Using GPAW with r2SCAN+D3(BJ), formation energy, mean nearest-neighbour distance and lattice parameter b were computed for 8 crystals of space group P2_1/m that contain selenium, and these values make up the table below. Unlike the other columns, the mean atomic mass comes from the chemical formula, not from the calculations.

```
crystal  formation energy (eV/atom)  mean nearest-neighbour distance (Å)  mean atomic mass (u)  b (Å)
Mo2SeS3                       -0.99                                 2.42                 61.18  3.201
GeSeS                         -0.27                                 2.44                 61.22  3.503
TiSe3                         -0.97                                 2.45                 71.20  3.546
ReMoSe4                       -0.50                                 2.50                 99.67  3.282
MoSe2                         -0.65                                 2.53                 84.63  3.292
HfSeS                         -1.73                                 2.58                 96.51  3.691
Sn2SeS3                       -0.56                                 2.58                 68.76  3.700
SnSeS                         -0.52                                 2.61                 76.58  3.742
```

As a rule, though not without exceptions, a larger lattice parameter b goes together with a larger mean nearest-neighbour distance in this table. GeSeS runs against this trend. Its lattice parameter b is larger than that of ReMoSe4 (3.503 Å against 3.282 Å), yet its mean nearest-neighbour distance is smaller (2.44 Å against 2.50 Å). Splitting the table helps. For the 3 crystals that contain molybdenum, the mean lattice parameter b is 3.258 Å, and for the remaining ones it is 3.636 Å.